Crystals of space group Cmmm compared by maximum zone-centre phonon frequency without LO shift and formation energy

The table lists maximum zone-centre phonon frequency without LO shift and formation energy for 12 crystals of space group Cmmm, all calculated at the PET-OMat-S level with UPET 0.3.1.

```
crystal      max. phonon at Γ, no LO shift (cm⁻¹)  formation energy (eV/atom)
BaScInSi2                                     448                       -0.31
ZrHf7Si8                                      342                       -0.47
Li2CdCo6Si3                                   428                       -0.24
TiCrS4                                        373                       -0.80
MnFe7                                         310                        0.02
ZrHfV2N4                                      657                       -1.35
AgW                                           169                        0.65
CaLaAl8                                       380                       -0.28
CuRh                                          245                        0.15
CoNi9Pt2                                      265                       -0.04
AlCo2Mo                                       350                       -0.15
Sr3HfSn2S9                                    409                       -1.10
```

The maximum zone-centre phonon frequency without LO shift mostly runs against the formation energy here, with some exceptions. Compare Li2CdCo6Si3 with ZrHf7Si8. The formation energy of Li2CdCo6Si3 is -0.24 eV/atom, that of ZrHf7Si8 -0.47 eV/atom, and yet the maximum zone-centre phonon frequency without LO shift of Li2CdCo6Si3 (428 cm⁻¹) is higher than that of ZrHf7Si8 (342 cm⁻¹). Here too the tendency breaks down. With -0.31 eV/atom, BaScInSi2 has a higher formation energy than TiCrS4 (-0.80 eV/atom). Its maximum zone-centre phonon frequency without LO shift of 448 cm⁻¹ is nonetheless higher than the 373 cm⁻¹ found for TiCrS4. Of all entries, ZrHfV2N4 has the highest maximum zone-centre phonon frequency without LO shift (657 cm⁻¹) and AgW the lowest (169 cm⁻¹). Splitting the table, the 3 crystals that contain hafnium give a mean maximum zone-centre phonon frequency without LO shift of 469 cm⁻¹, and the remaining ones 330 cm⁻¹.